Maximum shift of a host atom and maximum gap near the Fermi level in a set of hydrogen interstitials

The table gives calculated maximum shift of a host atom and maximum gap near the Fermi level for 8 hydrogen interstitials. The calculations were done in Quantum ESPRESSO 7.5 at the PBEsol level.

| crystal | crystal structure | defect | max. shift of a host atom (Å) | max. gap near the Fermi level (eV) |
|---|---|---|---|---|
| Zn2SiO4 | I-42d | H interstitial, cell of 29 atoms | 0.3 | 2.63 |
| Mg2ZnO3 | P-3m1 | H interstitial, +3% biaxial strain in the (0001) plane, cell of 25 atoms | 0.3 | 2.43 |
| TiO2 | P4_2/mnm | H interstitial, cell of 25 atoms | 0.3 | 2.20 |
| TlBr | rock salt | H interstitial, cell of 33 atoms | 0.4 | 1.44 |
| SiC | zinc blende | H interstitial, cell of 55 atoms | 0.1 | 1.21 |
| Na3Cr3GeO8 | P2/m | H interstitial, cell of 31 atoms | 0.5 | 0.80 |
| ZrMnO3 | R-3 | H interstitial, cell of 41 atoms | 0.7 | 0.66 |
| CdTe | wurtzite | H interstitial, cell of 37 atoms | 0.6 | 0.62 |

Crystals with a larger maximum shift of a host atom mostly have a smaller maximum gap near the Fermi level. This does not hold for the H interstitial in Zn2SiO4 and the H interstitial in SiC, though: the maximum shift of a host atom of the H interstitial in Zn2SiO4 is larger (0.3 Å compared with 0.1 Å), yet its maximum gap near the Fermi level is larger than that of the H interstitial in SiC (2.63 eV compared with 1.21 eV). Of all the crystals in the table, the H interstitial in ZrMnO3 has the largest maximum shift of a host atom (0.7 Å) and the H interstitial in SiC the smallest (0.1 Å).